I used CP2K with LDA to calculate the maximum atomic spin moment and ionisation energy of 8 single layers. The table collects the results.

```
crystal    max. spin moment of an atom (μB)  ionisation energy (eV)
CrCl3                                   3.1                    6.48
CrGaS2Br2                               3.1                    5.86
CrI3                                    3.3                    5.77
MnI2                                    4.7                    5.52
CrSiTe3                                 3.4                    5.19
CrGeTe3                                 3.4                    5.16
CrSnTe3                                 3.4                    5.16
MnBi2Te4                                4.6                    4.79
```

In most pairs of crystals, the one with the larger maximum atomic spin moment has the lower ionisation energy. The tendency does not hold for MnI2 and CrGeTe3. The maximum atomic spin moment of MnI2 is larger (4.7 μB against 3.4 μB), but its ionisation energy (5.52 eV) is higher than that of CrGeTe3 (5.16 eV).